Films that contain ruthenium, calculated work function and density of states near the Fermi level

We calculated work function and density of states near the Fermi level for 12 films that contain ruthenium with LDA, using VASP. The table gives the results. The calculations use structures relaxed with PBEsol.

| crystal | crystal structure | film | work function (eV) | DOS within 0.2 eV of the Fermi level (states/eV per atom) |
|---|---|---|---|---|
| RuMo(11-20) | WC type | 4.1 Å | 4.4 | 1.4 |
| BaRu2As2(101) | I4/mmm | 11.8 Å | 4.5 | 0.7 |
| Al4NiRu(11-20) | R-3m | 6.1 Å | 4.6 | 0.5 |
| NiRuGe2(100) | P2_1 | 14.1 Å | 4.7 | 0.4 |
| RuGe2(111) | – | 14 Å, Ge at the surface | 4.9 | 0.6 |
| TiAlRu2(110) | Heusler | 17.0 Å | 4.9 | 0.8 |
| Ru2SiGe3(111) | – | 14 Å, Si at the surface | 5.0 | 0.7 |
| Al2RhRu(110) | P4/mmm | 10.5 Å | 5.0 | 0.6 |
| GaRu3(0001) | P6_3/mmc | 8.6 Å | 5.0 | 1.4 |
| Al5Ni2IrRu2(110) | P4mm | 8.4 Å | 5.0 | 0.6 |
| Ir3Ru3Se2O10(010) | – | 10 Å, Se at the surface | 5.4 | 0.7 |
| IrRu2Ge3(111) | – | 14 Å, Ir at the surface | 5.9 | 0.9 |

The work function ranges from 4.4 eV for RuMo(11-20) to 5.9 eV for IrRu2Ge3(111). There is no evident relation between the density of states near the Fermi level and the work function among the crystals listed. Of the crystals listed, 3 contain iridium. Their mean work function is 5.4 eV, compared with 4.8 eV for the others.